Using VASP with LAK, we calculated the density of states near the Fermi level and mean nearest-neighbour distance of 12 crystals that contain lithium. Here are the numbers. The mean atomic mass is not a calculated result. It follows directly from the formula.

```
crystal  structure  mean atomic mass (u)  DOS within 0.2 eV of the Fermi level (states/eV per atom)  mean nearest-neighbour distance (Å)
CaLi2       I4/mmm                    18                                                       0.73                                 3.21
LiNiO2      P4/mmm                    24                                                       0.55                                 1.92
LiOsO3        R-3c                    49                                                       0.53                                 1.92
LiMg     CsCl type                    16                                                       0.38                                 2.96
Li2AlPd      F-43m                    37                                                       0.35                                 2.65
Li2GaPt      F-43m                    70                                                       0.32                                 2.63
Li2AlAg      F-43m                    37                                                       0.31                                 2.75
LiCu     CsCl type                    35                                                       0.30                                 2.56
LiMg2Tl    Heusler                    65                                                       0.25                                 3.02
Li2AuGe      F-43m                    71                                                       0.25                                 2.70
Li2CuGe      F-43m                    38                                                       0.25                                 2.58
Li2AuSb      F-43m                    83                                                       0.06                                 2.88
```

The density of states near the Fermi level is highest for CaLi2 (0.73 states/eV per atom) and lowest for Li2AuSb (0.06 states/eV per atom). As a rule of thumb for this table, the higher the mean atomic mass, the lower the density of states near the Fermi level, although the trend is not strict. For LiOsO3 against LiCu it works the other way: the higher mean atomic mass belongs to LiOsO3 (49 u against 35 u), but the density of states near the Fermi level of LiOsO3 is higher (0.53 states/eV per atom against 0.30 states/eV per atom).